This page collects 9 crystals of space group Pm-3m together with their net spin moments per atom, which we calculated with LDA using PySCF. These calculations start from structures that had already been relaxed with PBEsol. The mean atomic mass is not a result of the calculations but follows directly from the chemical formula.

| crystal | net moment per atom (μB) | mean atomic mass (u) |
|---|---|---|
| CeB6 | 0.187 | 29.3 |
| EuB6 | 0.988 | 31.0 |
| Mn3AlC | 0.798 | 40.8 |
| Mn3NiN | 1.541 | 47.5 |
| Fe3NiN | 1.577 | 48.0 |
| Mn3GaC | 0.830 | 49.3 |
| Mn3GeC | 0.595 | 49.9 |
| GdRh3B | 1.382 | 95.4 |
| ErRh3C | 0.571 | 97.6 |

Of all the crystals in the table, Fe3NiN has the largest net spin moment per atom at 1.577 μB, while CeB6 has the smallest at 0.187 μB. We could not find any clear connection between the net spin moment per atom and the mean atomic mass in these crystals. The 4 crystals that contain carbon have a mean net spin moment per atom of 0.699 μB, while the others average 1.135 μB.